**Results for the work function, surface energy and density of states at the Fermi level of films that contain silicon**

We calculated the work function, surface energy and density of states at the Fermi level of 6 films that contain silicon with PBE, using CP2K, and collected the results in the table below.

```
crystal         crystal structure    film  work function (eV)  surface energy (J/m²)  DOS at the Fermi level (states/eV per atom)
TiSi2(010)                   Immm   8.5 Å               4.442                  1.798                                        0.348
NiSi2(111)               fluorite   9.3 Å               4.455                  1.033                                        0.356
Si9Pb(11-20)                  R3m   7.9 Å               4.605                  1.162                                        0.251
SiGe2Pb(11-20)               P3m1   6.3 Å               4.631                  0.627                                        0.647
NiPtSi2(010)               Pmn2_1  16.2 Å               4.944                  1.827                                        0.438
CoSi2(111)               fluorite  18.6 Å               5.098                  1.516                                        0.508
```

- A higher density of states at the Fermi level was, as a rule, accompanied by a larger work function.
- One deviation concerned TiSi2(010) and Si9Pb(11-20). Although TiSi2(010) had the higher density of states at the Fermi level, with 0.348 states/eV per atom against 0.251 states/eV per atom, its work function (4.442 eV) was smaller than that of Si9Pb(11-20) (4.605 eV).
- Among these crystals, the density of states at the Fermi level was highest for SiGe2Pb(11-20), with 0.647 states/eV per atom, and lowest for Si9Pb(11-20), with 0.251 states/eV per atom.